# A survey of bulk modulus, mean nearest-neighbour distance and elastic constant C13 in crystals that contain palladium

For 15 crystals that contain palladium, the bulk modulus, mean nearest-neighbour distance and elastic constant C13 were calculated with MEAM, using LAMMPS. The results are collected in the table that follows.

```
crystal  structure  bulk modulus (GPa)  mean nearest-neighbour distance (Å)  C13 (GPa)
Pd4Mo         I4/m               214.5                                 2.75     191.33
Pd8Mo       I4/mmm               209.5                                 2.75     187.92
V4Pd5       I4/mmm               196.4                                 2.70     169.98
NiPd       WC type               185.5                                 2.65     115.38
FePd          P3m1               173.3                                 2.60     117.76
Ni3Pd4        R-3m               188.8                                 2.60     128.41
NiPd         P-3m1               186.5                                 2.58     116.97
Co3Pd2        R-3m               250.5                                 2.56     202.26
Cu4Pd         I4/m               156.0                                 2.56     138.86
Ni2Pd    CdI2 type               187.2                                 2.55     118.17
Ni2Pd        P-3m1               187.2                                 2.55     118.18
Ni2Pd       I4/mmm               186.8                                 2.54     154.75
Co7Pd3        P3m1               233.4                                 2.53     173.23
Co4Pd       I4/mmm               220.9                                 2.52     159.45
Ni2Pd     P6_3/mmc               174.9                                 2.45      59.82
```

There is a general tendency for the bulk modulus to be higher where the elastic constant C13 is higher. One departure from the rule concerns Cu4Pd and NiPd (P-3m1). Although Cu4Pd has the higher elastic constant C13 (138.86 GPa, compared with 116.97 GPa), its bulk modulus of 156.0 GPa is lower than the 186.5 GPa of NiPd (P-3m1).

Pd4Mo and Co7Pd3 form another exception: Pd4Mo has the higher elastic constant C13 (191.33 GPa against 173.23 GPa), yet its bulk modulus of 214.5 GPa is lower than the 233.4 GPa of Co7Pd3. The spread in elastic constant C13 is bounded by Ni2Pd (P6_3/mmc), at 59.82 GPa, and Co3Pd2, at 202.26 GPa. Separating out the 7 crystals that contain nickel gives an average elastic constant C13 of 115.95 GPa for this group and 167.60 GPa for all others.